Quantum ESPRESSO 7.5 calculations with LDA gave the maximum shift of a host atom, defect formation energy and maximum gap near the Fermi level of the 10 point defects in crystals that contain silicon set out in the table.

\begin{tabular}{lrrrrr}
\hline
crystal & crystal structure & defect & max. shift of a host atom (Å) & defect formation energy (eV) & max. gap near the Fermi level (eV) \\
\hline
ZrSi5N8 & I-4 & Zr-on-Si antisite (site 1 of 2), cell of 28 atoms & 0.4 & -0.3 & 2.3 \\
Si4Ge3 & R3m & Si-on-Ge antisite (site 3 of 6), cell of 42 atoms & 0.0 & 0.0 & 0.3 \\
SiO2 & P4\_12\_12 & F interstitial, cell of 25 atoms & 0.5 & 0.2 & 5.3 \\
La2Si3O9 & P6\_3/m & O interstitial, cell of 29 atoms & 1.1 & 0.9 & 4.3 \\
ZrHfSi2O8 & I-4m2 & Hf-on-Si antisite (site 2 of 2), cell of 36 atoms & 0.6 & 1.5 & 4.7 \\
Si2CO6 & C2 & H interstitial, cell of 37 atoms & 0.9 & 2.1 & 3.4 \\
Si2GeN4 & P2\_1/m & H interstitial, cell of 29 atoms & 0.7 & 2.6 & 2.5 \\
Si3N4 & P6\_3/m & N vacancy (site 1 of 2), cell of 27 atoms & 0.1 & 3.7 & 2.4 \\
SiC & P6\_3mc & C vacancy (site 2 of 2), cell of 31 atoms & 0.1 & 4.0 & 0.6 \\
Si3GeO8 & C2 & Si vacancy (site 2 of 2), cell of 23 atoms & 0.6 & 16.4 & 2.6 \\
\hline
\end{tabular}

For maximum shift of a host atom, the extremes are the O interstitial in La2Si3O9 at 1.1 Å and the Si-on-Ge antisite in Si4Ge3 at 0.0 Å, the former being the largest and the latter the smallest in the set. By and large, the maximum gap near the Fermi level rises with the maximum shift of a host atom. Crystals whose maximum shift of a host atom is larger tend to have a maximum gap near the Fermi level that is larger. The H interstitial in Si2CO6 goes against this: its maximum shift of a host atom is larger than that of the F interstitial in SiO2 (0.9 Å against 0.5 Å), yet its maximum gap near the Fermi level is smaller (3.4 eV against 5.3 eV). The 5 crystals that contain oxygen have a mean maximum shift of a host atom of 0.7 Å, against 0.3 Å for the others.